### Calculated minimum direct gap, lattice parameter a and density for crystals of space group Pnnm

For 8 crystals of space group Pnnm, the table gives the minimum direct gap, lattice parameter a and density as calculated with r2SCAN+D3(BJ)-ATM using the unnamed plane-wave code. No calculation is needed for the mean atomic mass, which the formula fixes.

| crystal | minimum direct gap (eV) | a (Å) | mean atomic mass (u) | density (g/cm³) |
|---|---|---|---|---|
| La4Te3N2 | 1.0 | 7.72 | 107.4 | 5.97 |
| La4Se3N2 | 1.7 | 7.06 | 91.2 | 5.87 |
| SrCl2 | 6.1 | 6.61 | 52.8 | 2.74 |
| La4S3N2 | 2.0 | 6.57 | 75.5 | 5.35 |
| CaCl2 | 6.1 | 6.18 | 37.0 | 2.23 |
| GaTeCl | 2.7 | 5.86 | 77.6 | 4.43 |
| La4N2O3 | 2.6 | 5.83 | 70.2 | 6.71 |
| MgCl2 | 5.9 | 5.75 | 31.7 | 2.47 |

Averaged over the 4 crystals that contain lanthanum, the minimum direct gap is 1.8 eV, against 5.2 eV for the rest. In most cases, a crystal with a larger minimum direct gap has a lower mean atomic mass. SrCl2 has a larger minimum direct gap than MgCl2 (6.1 eV against 5.9 eV). Its mean atomic mass, at 52.8 u, is nevertheless higher than the 31.7 u of MgCl2.